# Volume per atom, maximum atomic spin moment and density for a set of crystals that contain niobium

The table lists the volume per atom, maximum atomic spin moment and density of 7 crystals that contain niobium, calculated with PBE in VASP. PBE usually overestimates volumes slightly. The densities are then slightly too low.

| crystal | structure | volume per atom (Å³) | max. spin moment of an atom (μB) | density (g/cm³) |
|---|---|---|---|---|
| Nb2VCN2 | I4mm | 10.405 | 0.85 | 7.4 |
| Ta2NbVO8 | Cmm2 | 11.702 | 2.13 | 7.5 |
| NbVWO6 | Cm | 11.815 | 1.66 | 6.6 |
| SrNbCrSnO6 | F-43m | 12.530 | 2.65 | 5.9 |
| Ta3NbCo8 | R3m | 12.644 | 0.33 | 12.1 |
| Zr2NbMn8Al | P3m1 | 13.433 | 1.31 | 7.6 |
| Nb2FeCoS2 | Pm | 14.975 | 2.42 | 6.7 |

Where the maximum atomic spin moment is larger, the density tends to be lower. An exception: Ta2NbVO8 has a larger maximum atomic spin moment than Nb2VCN2 (2.13 μB against 0.85 μB), and still its density of 7.5 g/cm³ is higher than that of Nb2VCN2, 7.4 g/cm³. Ta3NbCo8 has the highest density in the table, 12.1 g/cm³. SrNbCrSnO6 has the lowest density, 5.9 g/cm³.